Calculated with MACE-MPA-0 in MACE 0.3.16, the density, mean nearest-neighbour distance and formation energy of 12 crystals of space group R-3m are collected in the table below.

```
crystal    density (g/cm³)  mean nearest-neighbour distance (Å)  formation energy (eV/atom)
Ni3Pd2                10.0                                2.559                      0.0743
RhPb                  12.7                                2.828                      0.1356
La2Zn17                7.2                                2.669                     -0.2671
ScGaCu2O4              5.1                                1.918                     -1.9673
CaGe2                  4.3                                2.737                     -0.4749
FeCu4                  8.6                                2.560                      0.0695
KBiO2                  6.4                                2.553                     -1.4659
ZrTiS4                 4.3                                2.533                     -1.1501
CuScO2                 4.4                                1.915                     -2.5086
LaCuO2                 5.3                                1.975                     -2.4797
HgPb3Se4               8.3                                3.039                     -0.4362
AlInP2                 4.6                                2.599                     -0.1727
```

As a general tendency, a higher density goes with a higher formation energy in this table. One exception: LaCuO2 has the higher density (5.3 g/cm³ against 4.3 g/cm³ for CaGe2), yet its formation energy (-2.4797 eV/atom) is lower than that of CaGe2 (-0.4749 eV/atom).